The table below lists the density of states near the Fermi level and distance to the site's neighbours of 14 nickel-doped crystals, calculated with PBEsol in VASP 6.6.1.

```
crystal,crystal structure,defect,DOS within 0.4 eV of the Fermi level (states/eV per atom),mean distance to neighbours (Å)
Co,Fd-3m,"Ni-doped, cell of 24 atoms",1.3,2.6907
Co5Pd,R32,"Ni-doped, cell of 24 atoms",1.0,2.5099
FePd,R-3m,"Ni-doped, cell of 32 atoms",0.9,2.6505
YIr2,cubic Laves,"Ni-doped, cell of 24 atoms",0.7,2.5948
TiPd2,I4/mmm,"Ni-doped, cell of 27 atoms",0.7,2.8445
LaRuSi,P4/nmm,"Ni-doped, cell of 24 atoms",0.6,2.4029
Al5Co2,P6_3/mmc,"Ni-doped, cell of 28 atoms",0.4,2.7223
Co9S8,Fm-3m,"Ni-doped, cell of 34 atoms",0.4,2.3366
LiPd,CsCl type,"Ni-doped, cell of 32 atoms",0.4,2.5311
CuAu3,Cu3Au type,"Ni-doped, cell of 32 atoms",0.4,2.8000
YGa5Co,P4/mmm,"Ni-doped, cell of 28 atoms",0.4,2.4600
RuB2,Pmmn,"Ni-doped, cell of 24 atoms",0.3,2.1274
Al3Ir,Cu3Au type,"Ni-doped, cell of 32 atoms",0.3,2.7030
Ga2Cu,P4/mmm,"Ni-doped, cell of 24 atoms",0.3,2.6161
```

Of all entries, Ni-doped TiPd2 had the largest distance to the site's neighbours (2.8445 Å) and Ni-doped RuB2 the smallest (2.1274 Å). The data showed no consistent trend between the density of states near the Fermi level and the distance to the site's neighbours.